## Crystals that contain calcium: mean nearest-neighbour distance and refractive index

The table below lists the mean nearest-neighbour distance and refractive index of 14 crystals that contain calcium, calculated at the r2SCAN level with the unnamed code.

| crystal | mean nearest-neighbour distance (Å) | long-wavelength refractive index |
|---|---|---|
| CaI2 (Pnnm) | 3.130 | 1.9 |
| CaSe (zinc blende) | 2.840 | 1.9 |
| CaMg3Se4 (Cm) | 2.599 | 2.0 |
| BaCa3Cl4F4 (I4mm) | 2.590 | 1.7 |
| CaMgAlAgS4 (I-4) | 2.384 | 2.1 |
| CaF2 (Pnma) | 2.310 | 1.5 |
| BaSrCa2Nb2O9 (P-3m1) | 2.101 | 1.9 |
| Ca2MgHg3O6 (C2/m) | 2.047 | 2.0 |
| CaHfF6 (Fm-3m) | 2.033 | 1.4 |
| BaCaO4 (Cmmm) | 1.865 | 1.8 |
| CaCdSi2O6 (C2/c) | 1.743 | 1.7 |
| CaC2 (P4_2/mnm) | 1.661 | 1.9 |
| Ca3MgC8 (Immm) | 1.641 | 1.9 |
| CaMgC4 (Cmmm) | 1.610 | 1.9 |

The mean nearest-neighbour distance ranges from 1.610 Å for CaMgC4 to 3.130 Å for CaI2. The mean nearest-neighbour distance and the refractive index do not appear to be related in any consistent way here. Ca2MgHg3O6 and CaHfF6 have nearly the same mean nearest-neighbour distance (2.047 Å and 2.033 Å) but clearly different refractive indices (2.0 and 1.4).